## On the mean nearest-neighbour distance and band gap of films that contain sulfur

The following table holds calculated mean nearest-neighbour distance and band gap for 12 films that contain sulfur. The calculations used PBE and were run in GPAW 26.7.0.

| crystal | crystal structure | film | mean nearest-neighbour distance (Å) | band gap (eV) |
|---|---|---|---|---|
| Sn2PbS3(10-10) | P-3m1 | 10.8 Å | 2.698 | 0.44 |
| TeS(0001) | – | 8 Å, S at the surface | 2.335 | 0.00 |
| Ga3SbS4(100) | I4/mmm | 13.7 Å | 2.617 | 0.00 |
| V4GaS8(001) | F-43m | 9.7 Å | 2.303 | 0.00 |
| SrPbS2(001) | – | 12 Å, Pb at the surface | 2.865 | 1.42 |
| Li2S(110) | antifluorite | 4.0 Å | 2.383 | 3.42 |
| TaS(11-20) | WC type | 4.9 Å | 2.501 | 0.00 |
| CuBS2(110) | I-42d | 5.3 Å | 1.962 | 1.17 |
| Zn3Se2S(10-10) | P6_3mc | 6.9 Å | 2.356 | 1.88 |
| Cd2HgSeS2(11-20) | P3m1 | 6.4 Å | 2.534 | 1.32 |
| BaAg2SnS4(001) | I222 | 4.2 Å | 2.522 | 1.90 |
| LiAlS2(11-20) | R3m | 7.6 Å | 2.231 | 2.59 |

Between band gap and mean nearest-neighbour distance, the values in the table reveal no clear connection. The largest mean nearest-neighbour distance in the table belongs to SrPbS2(001), the smallest mean nearest-neighbour distance to CuBS2(110).